Computed minimum optical phonon frequency, band gap and maximum zone-centre phonon frequency without LO shift for crystals of space group Fm-3m

Here are the minimum optical phonon frequency, band gap and maximum zone-centre phonon frequency without LO shift I calculated for 11 crystals of space group Fm-3m, using WC as implemented in SIESTA 5.4.2. The mean atomic mass is listed only for reference, since it follows from the formula rather than from the calculations.

| crystal | min. optical phonon at Γ (cm⁻¹) | band gap (eV) | mean atomic mass (u) | max. phonon at Γ, no LO shift (cm⁻¹) |
|---|---|---|---|---|
| Cs2SnI6 | 13 | 0.0 | 127.3 | 162.97 |
| Na2PdI6 | -50 | 0.0 | 101.5 | 210.02 |
| Cs2LiInCl6 | 48 | 2.6 | 60.0 | 276.38 |
| TiCu3 | 179 | 0.0 | 59.6 | 279.77 |
| BaSrPb2O6 | -203 | 0.0 | 73.5 | 671.29 |
| Ba2TiSiO6 | 156 | 2.3 | 44.7 | 709.47 |
| Ba2TiPbO6 | -56 | 1.2 | 62.6 | 739.97 |
| Sr2TiPbO6 | -181 | 1.6 | 52.6 | 803.28 |
| Ca2TiPbO6 | -246 | 1.9 | 43.1 | 845.46 |
| BaSrHf2O6 | -120 | 3.6 | 67.8 | 849.11 |
| HgGeH6 | 178 | 0.0 | 34.9 | 1475.72 |

The maximum zone-centre phonon frequency without LO shift and the mean atomic mass broadly run against each other here, so that a higher maximum zone-centre phonon frequency without LO shift usually comes with a lower mean atomic mass. Not every pair fits, though. BaSrHf2O6 has a maximum zone-centre phonon frequency without LO shift of 849.11 cm⁻¹ and Ba2TiSiO6 one of 709.47 cm⁻¹, so BaSrHf2O6 is the one with the higher maximum zone-centre phonon frequency without LO shift, and still its mean atomic mass of 67.8 u is higher than the 44.7 u of Ba2TiSiO6. I also found BaSrPb2O6 and Cs2LiInCl6 running the other way. The maximum zone-centre phonon frequency without LO shift of BaSrPb2O6 is higher than that of Cs2LiInCl6, 671.29 cm⁻¹ versus 276.38 cm⁻¹, and yet the mean atomic mass of BaSrPb2O6 is higher, at 73.5 u versus 60.0 u. Take Ca2TiPbO6 845.46 cm⁻¹, Sr2TiPbO6 803.28 cm⁻¹, Ba2TiPbO6 739.97 cm⁻¹, where one element moves down its group and the rest stay the same. The maximum zone-centre phonon frequency without LO shift goes down at every step. In the phonon table, any negative frequency should be read as an imaginary one. Where one appears, the structure is not stable in this form. These calculations do not settle whether each of these crystals can be made, and some of them exist only on paper.